Crystals of space group P-6m2 that contain carbon: lattice parameter a, Young's modulus and elastic constant C11

For 14 crystals of space group P-6m2 that contain carbon, lattice parameter a, Young's modulus and elastic constant C11 were calculated with PET-OMAD-S using UPET. The results are tabulated below.

\begin{tabular}{lrrr}
\hline
crystal & a (Å) & Young's modulus (GPa) & C11 (GPa) \\
\hline
TaMo4CN4 & 2.877 & 417 & 527.11 \\
Ta2NbCN2 & 2.956 & 437 & 500.13 \\
TiAlMoC & 3.004 & 264 & 285.61 \\
Ta2V2CN3 & 3.009 & 412 & 493.46 \\
Ti4AlInC2 & 3.074 & 226 & 269.01 \\
SiC & 3.077 & 329 & 435.06 \\
HfAlWC & 3.098 & 264 & 298.07 \\
Ta6AlSiC4 & 3.100 & 299 & 339.54 \\
Ta6AlGeC4 & 3.115 & 285 & 331.89 \\
Hf2Ta2CN3 & 3.116 & 392 & 447.22 \\
Ta6AlSnC4 & 3.117 & 239 & 316.91 \\
Ti4HgPbC2 & 3.131 & 186 & 256.72 \\
Zr4AlCdC2 & 3.292 & 145 & 206.56 \\
Ge2PbC & 3.864 & 95 & 124.18 \\
\hline
\end{tabular}

The highest Young's modulus is found for Ta2NbCN2 and the lowest Young's modulus for Ge2PbC, at 437 GPa and 95 GPa. The elastic constant C11 and the Young's modulus largely follow each other: a higher elastic constant C11 usually comes with a higher Young's modulus.

One exception is Ta6AlSnC4 compared with TiAlMoC: its elastic constant C11 is higher (316.91 GPa against 285.61 GPa), but its Young's modulus is lower (239 GPa against 264 GPa). The Young's modulus decreases at every step down the group: Ta6AlSiC4 299 GPa, Ta6AlGeC4 285 GPa, Ta6AlSnC4 239 GPa. The mean Young's modulus is 414 GPa for the 4 crystals that contain nitrogen and 233 GPa for the remainder.